# A survey of point defects in crystals that contain selenium by calculated density of states near the Fermi level and distance to the site's neighbours

For 6 point defects in crystals that contain selenium, the density of states near the Fermi level and distance to the site's neighbours listed here were calculated with GFN1-xTB, using tblite 0.8.0.

| crystal | crystal structure | defect | DOS within 0.4 eV of the Fermi level (states/eV per atom) | mean distance to neighbours (Å) |
|---|---|---|---|---|
| TiSe2 | – | 14.3% Bi, sheet | 0.94 | 2.6725 |
| PtSe2 | – | 25% Bi, sheet | 0.37 | 2.7459 |
| Ti3SeS2 | P-6m2 | Hf-doped, cell of 24 atoms | 2.61 | 2.6330 |
| NbWSeS3 | – | 16.7% Cl, sheet | 0.48 | 2.5798 |
| NbSe2 | – | 4.17% P, sheet | 0.95 | 2.4018 |
| PtSeS | – | 14.3% Bi, sheet | 0.27 | 2.6744 |

As a rule, the density of states near the Fermi level tends to be lower where the distance to the site's neighbours is larger. An exception appears with TiSe2 with 14.3% Bi and NbWSeS3 with 16.7% Cl. Although TiSe2 with 14.3% Bi has the larger distance to the site's neighbours (2.6725 Å against 2.5798 Å), its density of states near the Fermi level of 0.94 states/eV per atom is higher than the 0.48 states/eV per atom of NbWSeS3 with 16.7% Cl. Of the crystals listed, PtSe2 with 25% Bi has the largest distance to the site's neighbours, 2.7459 Å, and NbSe2 with 4.17% P the smallest, 2.4018 Å.